### Surface energy and density of states near the Fermi level of films with (110) faces

The table below lists the surface energy and density of states near the Fermi level of 10 films with (110) faces, calculated with PBEsol in PySCF 2.15.1.

```
crystal,crystal structure,film,surface energy (J/m²),DOS within 0.2 eV of the Fermi level (states/eV per atom)
Si(110),I4_1/amd,16.9 Å,1.4,0.430
WSiGe(110),I4mm,4.6 Å,2.1,0.885
IrRuSiGe(110),P4mm,10.3 Å,1.4,0.503
Cu(110),fcc,5.0 Å,1.9,0.345
HfOs(110),CsCl type,6.8 Å,3.0,0.821
W(110),bcc,6.7 Å,3.8,0.873
NbAlRu2(110),Heusler,8.7 Å,2.9,0.577
LiPb(110),CsCl type,7.4 Å,0.5,0.344
WMo(110),CsCl type,13.3 Å,3.5,0.665
InAgAu(110),half-Heusler,4.5 Å,0.8,0.390
```

Of all entries, W(110) has the highest surface energy (3.8 J/m²) and LiPb(110) the lowest (0.5 J/m²). In general, the higher the surface energy, the higher the density of states near the Fermi level, although the trend is not strict. Compare WMo(110) and WSiGe(110): the surface energy is 3.5 J/m² for WMo(110) and 2.1 J/m² for WSiGe(110), so WMo(110) has the higher surface energy. Its density of states near the Fermi level, however, is lower: 0.665 states/eV per atom against 0.885 states/eV per atom.